## Sheets that contain bismuth: maximum atomic spin moment, energy above the bulk and mean nearest-neighbour distance

Below, maximum atomic spin moment, energy above the bulk and mean nearest-neighbour distance for 7 sheets that contain bismuth. All of it was calculated in VASP at the rev-vdW-DF2 level.

```
crystal              form  max. spin moment of an atom (μB)  energy above the bulk (J/m²)  mean nearest-neighbour distance (Å)
MnBi2Te4     single layer                             4.162                          0.33                               2.9857
FeBiSbTe4        2 layers                             3.067                          0.35                               2.9306
MnBi2Te2Se2      2 layers                             4.197                          0.35                               2.8848
FeBi2Se4         2 layers                             3.275                          0.31                               2.7676
CoBi2Se4         2 layers                             0.869                          0.33                               2.7035
MnBi2S4          2 layers                             4.267                          0.29                               2.6738
CrBiS2Br2        2 layers                             2.982                          0.23                               2.5922
```

On the whole, the crystals with a higher energy above the bulk are also the ones with a larger mean nearest-neighbour distance. Compare MnBi2Te2Se2 and MnBi2Te4. The energy above the bulk of MnBi2Te2Se2 is higher (0.35 J/m² against 0.33 J/m²), but its mean nearest-neighbour distance is smaller (2.8848 Å against 2.9857 Å). The largest mean nearest-neighbour distance belongs to MnBi2Te4, at 2.9857 Å, and the smallest mean nearest-neighbour distance to CrBiS2Br2, at 2.5922 Å.